### Reading a table of volume per atom, density and formation energy for crystals of space group P6_3mc

We calculated the volume per atom, density and formation energy of 9 crystals of space group P6_3mc with PBE, running the calculations in the unnamed plane-wave code. The table gathers the results. The mean atomic mass in the table is not a result of the calculations. It follows directly from the chemical formula.

| crystal | volume per atom (Å³) | density (g/cm³) | mean atomic mass (u) | formation energy (eV/atom) |
|---|---|---|---|---|
| WC | 12.79 | 12.71 | 97.9 | 0.473 |
| ZrSiC2 | 13.49 | 4.41 | 35.8 | −0.035 |
| MgAg6O4 | 14.55 | 7.63 | 66.9 | −0.344 |
| MgCu6O4 | 11.60 | 6.11 | 42.7 | −0.413 |
| YNbInC | 18.76 | 6.83 | 77.2 | −0.459 |
| MgZn3Te4 | 30.76 | 4.93 | 91.4 | −0.553 |
| TiNbInC | 15.49 | 7.17 | 66.9 | −0.622 |
| La7Pt3 | 30.84 | 8.39 | 155.8 | −0.772 |
| YAuGe | 21.23 | 9.35 | 119.5 | −0.856 |

- Sort the rows by mean atomic mass and the density mostly climbs along with it, so a higher mean atomic mass usually means a higher density.
- MgZn3Te4 and MgAg6O4 run against this tendency. MgZn3Te4 has the higher mean atomic mass of the two (91.4 u and 66.9 u), while its density is lower (4.93 g/cm³ and 7.63 g/cm³).
- Why is MgZn3Te4 less dense than MgAg6O4 when its atoms are heavier? The answer is space: each atom in MgZn3Te4 occupies 30.76 Å³, while in MgAg6O4 it occupies 14.55 Å³.
- Start by finding the ends of the range. WC has the highest density in the table, 12.71 g/cm³, and ZrSiC2 has the lowest density, 4.41 g/cm³.

With PBE, calculated volumes are usually a little too large, and the densities are therefore slightly too low.